## Computed band gap and lattice parameter a of crystals of space group P31m that contain nitrogen

The table lists band gap and lattice parameter a for 7 crystals of space group P31m that contain nitrogen, all calculated with LDA in Quantum ESPRESSO.

```
crystal     band gap (eV)  a (Å)
Ga6AsP2N3            0.00   6.05
Al6AsP2N3            0.00   5.98
In5BN6               0.23   5.78
AlGa2In3N6           0.69   5.72
Al2GaIn3N6           0.89   5.70
AlIn3B2N6            0.92   5.35
B6AsP2N3             0.23   5.00
```

Averaged over the 4 crystals that contain indium, the band gap is 0.68 eV. The remaining crystals average 0.08 eV. Set side by side, lattice parameter a and band gap mostly run against each other, a larger lattice parameter a going with a smaller band gap. An exception is Al2GaIn3N6 against B6AsP2N3. Its lattice parameter a is larger (5.70 Å against 5.00 Å), yet its band gap is larger (0.89 eV against 0.23 eV).